Here we have calculated the formation energy, volume per atom and maximum atomic spin moment for 12 crystals of three elements, using PBE+U as the method and VASP as the program, and collected the results in a table. The mean atomic mass in the table is not a result of the calculations. It follows directly from the chemical formula.

```
crystal     structure  formation energy (eV/atom)  volume per atom (Å³)  mean atomic mass (u)  max. spin moment of an atom (μB)
CoBiO4           Imma                       -1.24                 13.83                  55.3                               0.0
MgNi11O16        C222                       -1.15                 10.17                  33.1                               1.8
Sr3Ni10O17       C2/m                       -1.43                 11.50                  37.4                               2.0
CrSO4            Pnma                       -1.98                 12.98                  24.7                               3.8
Mn3AgO4          R-3c                       -1.43                 11.95                  42.1                               4.4
MnAg4O3          Ama2                       -0.64                 15.84                  66.8                               4.5
Mn2Ag2O3     P4_32_12                       -1.17                 15.99                  53.4                               4.5
MnFeF4          P-4m2                       -2.72                 12.09                  31.1                               4.7
EuCoO2           Cmmm                       -2.08                 13.88                  60.7                               6.7
BaEu4Cl10      I4/mmm                       -2.90                 29.81                  73.3                               6.7
GdCuS2         P2_1/c                       -1.61                 19.23                  71.2                               6.9
Gd3Zn6Ga2        I4mm                       -0.33                 19.47                  91.2                               7.0
```

Reading down the column, we find that the maximum atomic spin moment is largest for Gd3Zn6Ga2, at 7.0 μB, and smallest for CoBiO4, at 0.0 μB. The maximum atomic spin moment and the volume per atom generally go up together here: where the maximum atomic spin moment is larger, the volume per atom is usually larger too. Not every pair follows the trend, however. Mn3AgO4 has a larger maximum atomic spin moment than CoBiO4, with 4.4 μB compared with 0.0 μB, but its volume per atom of 11.95 Å³ is smaller than the 13.83 Å³ of CoBiO4. The tendency also fails for EuCoO2 compared with Mn2Ag2O3. Here EuCoO2 is the crystal with the larger maximum atomic spin moment (6.7 μB versus 4.5 μB), and still its volume per atom is smaller, since it comes to 13.88 Å³, whereas Mn2Ag2O3 has 15.99 Å³. It can also help to split the table into groups. The 8 crystals that contain oxygen have a mean maximum atomic spin moment of 3.5 μB, while the rest have a mean of 6.3 μB.